Calculated maximum shift of a host atom, outward shift of the neighbours and defect formation energy of point defects in crystals that contain hafnium

We calculated the maximum shift of a host atom, outward shift of the neighbours and defect formation energy of 17 point defects in crystals that contain hafnium with PET-OMat-S, using UPET 0.3.1. The results are collected in the table.

| crystal | crystal structure | defect | max. shift of a host atom (Å) | mean outward shift of neighbours (Å) | defect formation energy (eV) |
|---|---|---|---|---|---|
| Hf5SiN8 | F-43m | Si-on-N antisite (next to 4 Hf), cell of 28 atoms | 1.185 | 0.39 | 5.15 |
| HfSi2N4 | R3m | Si vacancy (3-fold site), cell of 27 atoms | 1.095 | 0.38 | 5.13 |
| HfPbO3 | Pbam | Hf vacancy, cell of 39 atoms | 0.768 | 0.24 | 13.80 |
| Hf3TiC4 | Pmmm | Ti vacancy, cell of 31 atoms | 0.187 | 0.14 | 8.22 |
| Zr2HfTi2N5 | C2/m | Ti vacancy, cell of 29 atoms | 0.152 | 0.12 | 2.59 |
| HfC | I4/mmm | Hf vacancy, +1% biaxial strain in the (001) plane, cell of 31 atoms | 0.116 | 0.12 | 8.91 |
| ZrHfC2 | P4/mmm | Zr vacancy, cell of 31 atoms | 0.110 | 0.11 | 8.77 |
| ZrHfN2 | P-3m1 | Hf vacancy, cell of 31 atoms | 0.111 | 0.11 | 3.93 |
| HfTiN2 | P4/mmm | Ti vacancy, cell of 31 atoms | 0.102 | 0.10 | 2.36 |
| HfTi2Si3C6 | P31m | Hf-on-Ti antisite, cell of 36 atoms | 0.107 | 0.09 | 0.30 |
| HfTaNb4N6 | Amm2 | Nb vacancy (site 1 of 4), cell of 23 atoms | 0.084 | 0.08 | 2.27 |
| HfOs | R-3m | Hf-on-Os antisite, +2% biaxial strain in the (111) plane, cell of 32 atoms | 0.058 | 0.06 | 0.89 |
| ZrHf | WC type | Zr vacancy, cell of 35 atoms | 0.046 | 0.00 | 2.35 |
| ZrHf2TiSi4 | Pm | Si vacancy (site 1 of 4), cell of 31 atoms | 0.110 | -0.01 | 2.37 |
| HfTiW4 | F-43m | W-on-Hf antisite, cell of 24 atoms | 0.025 | -0.02 | 1.54 |
| ZrHfSe4 | R-3m | Se vacancy (next to 3 Hf, 3 Se and 1 Zr), cell of 23 atoms | 0.728 | -0.22 | -0.04 |
| Zr2HfGeS8 | P-42m | S vacancy (4-fold site), cell of 23 atoms | 0.499 | -0.50 | 1.05 |

The highest defect formation energy in the table belongs to the Hf vacancy in HfPbO3, at 13.80 eV. The lowest belongs to the Se vacancy in ZrHfSe4, at -0.04 eV. As a rule, the defect formation energy is higher where the outward shift of the neighbours is larger, though the rule is not strict. The tendency does not hold for the Hf-on-Ti antisite in HfTi2Si3C6 and the Si vacancy in ZrHf2TiSi4. With 0.09 Å against -0.01 Å, the Hf-on-Ti antisite in HfTi2Si3C6 has the larger outward shift of the neighbours, but with 0.30 eV against 2.37 eV, its defect formation energy is lower. The defect energies refer to neutral defects, with atoms exchanged with the pure elements.